The table below lists the formation energy, density, bulk modulus and shear modulus of 9 crystals that contain selenium. All values were calculated with PET-OMat-S+D3(BJ) in UPET 0.3.1.

| crystal | formation energy (eV/atom) | density (g/cm³) | bulk modulus (GPa) | shear modulus (GPa) |
|---|---|---|---|---|
| WMoSe2S2 (Pm) | -0.80 | 7.4 | 61 | 37 |
| Zn3HgSe4 (P3m1) | -0.51 | 6.1 | 57 | 22 |
| W3MoTe3Se4S (Pm) | -0.44 | 8.9 | 54 | 33 |
| Zn2CdHgTe2Se2 (Pmm2) | -0.38 | 6.2 | 48 | 17 |
| ZrSn3Se8 (P-3m1) | -0.58 | 5.8 | 36 | 17 |
| Sn3Se4S2 (Cm) | -0.43 | 5.5 | 35 | 19 |
| ScSb3Te4Se2 (R3m) | -0.43 | 6.1 | 34 | 20 |
| Al2Ga4Se3S3 (Cm) | -0.70 | 4.0 | 32 | 19 |
| Ga6In6Te5SeS6 (P31m) | -0.40 | 5.1 | 26 | 13 |

W3MoTe3Se4S had the highest density of all the crystals, 8.9 g/cm³, whereas the density of Al2Ga4Se3S3 was the lowest, 4.0 g/cm³. Crystals with a higher density tended to have a higher bulk modulus as well. This did not hold for Zn2CdHgTe2Se2 and Zn3HgSe4. The density of Zn2CdHgTe2Se2 was higher, 6.2 g/cm³ against 6.1 g/cm³, yet its bulk modulus was lower, 48 GPa against 57 GPa.